Mean nearest-neighbour distance and maximum zone-centre phonon frequency without LO shift of crystals that contain tin

I calculated the mean nearest-neighbour distance and maximum zone-centre phonon frequency without LO shift of 10 crystals that contain tin with PBEsol in VASP 6.6.1, and the results are in the table below. The mean atomic mass in the table is not a result of the calculations. It follows directly from the formula.

```
crystal    structure  mean nearest-neighbour distance (Å)  max. phonon at Γ, no LO shift (cm⁻¹)  mean atomic mass (u)
SnSO          P4/nmm                                 2.38                                 598.6                  55.6
NiAg2Sn      Heusler                                 2.77                                 164.6                  98.3
InCuAuSn        P3m1                                 2.66                                 207.3                 123.5
SiSn2PbO8       Cmmm                                 1.93                                 756.8                  50.1
ZrSnPb2O6       Amm2                                 2.14                                 719.5                  72.0
MgSnAs2          R3m                                 2.58                                 324.4                  73.2
Al7Sn         P4/mmm                                 2.85                                 309.3                  38.4
SnC           P6_3mc                                 2.18                                 646.2                  65.4
CaSnN2          R-3m                                 2.04                                 781.1                  46.7
GeSnC2         P-4m2                                 2.05                                 682.8                  53.8
```

Crystals with a larger mean nearest-neighbour distance mostly have a lower maximum zone-centre phonon frequency without LO shift. This does not hold for ZrSnPb2O6 and GeSnC2. Although ZrSnPb2O6 has a larger mean nearest-neighbour distance, 2.14 Å against 2.05 Å, its maximum zone-centre phonon frequency without LO shift of 719.5 cm⁻¹ is higher than the 682.8 cm⁻¹ of GeSnC2. The maximum zone-centre phonon frequency without LO shift ranges from 164.6 cm⁻¹ for NiAg2Sn to 781.1 cm⁻¹ for CaSnN2. Taking the 3 crystals that contain oxygen on their own, their maximum zone-centre phonon frequency without LO shift averages 691.6 cm⁻¹, against 445.1 cm⁻¹ for the rest.